**Calculated density, volume per atom and formation energy for crystals that contain selenium**

This table gathers calculated density, volume per atom and formation energy for 10 crystals that contain selenium. The calculations were done in UPET 0.3.1 with PET-MAD-S 1.6.

```
crystal       structure  density (g/cm³)  volume per atom (Å³)  formation energy (eV/atom)
Pb2SeS3            Fmm2            6.569                 24.84                     -0.4114
Cd2SeS           Pmc2_1            5.160                 27.02                     -0.7929
Mg3Se2S           P-3m1            3.719                 19.56                     -1.5388
Pb4Se3S          P4/mmm            7.894                 28.86                     -0.6850
Zn2Hg2TeSe2S       P3m1            6.656                 26.49                     -0.4822
Mg3ZnSe2S2           Pm            3.175                 23.56                     -1.4023
Cd8Te4Se3S         P3m1            5.527                 31.52                     -0.6533
Zn3TeSe2           P3m1            5.407                 24.66                     -0.7495
K5AgSe3           P-62m            2.743                 36.34                     -1.0291
Sn4TeSe2S5           Cm            4.965                 25.66                     -0.4290
```

Pb2SeS3 has the highest formation energy here, -0.4114 eV/atom, while Mg3Se2S has the lowest formation energy, -1.5388 eV/atom. As a rule of thumb for this table, the formation energy is higher in crystals whose density is higher.

The tendency does not hold everywhere. Compare Pb4Se3S and Sn4TeSe2S5: the density is 7.894 g/cm³ for Pb4Se3S and 4.965 g/cm³ for Sn4TeSe2S5, while the formation energy is -0.6850 eV/atom for Pb4Se3S and -0.4290 eV/atom for Sn4TeSe2S5, so the formation energy of Pb4Se3S is lower. Averaged over the 4 crystals that contain tellurium, the formation energy is -0.5785 eV/atom. For the rest it is -0.9766 eV/atom.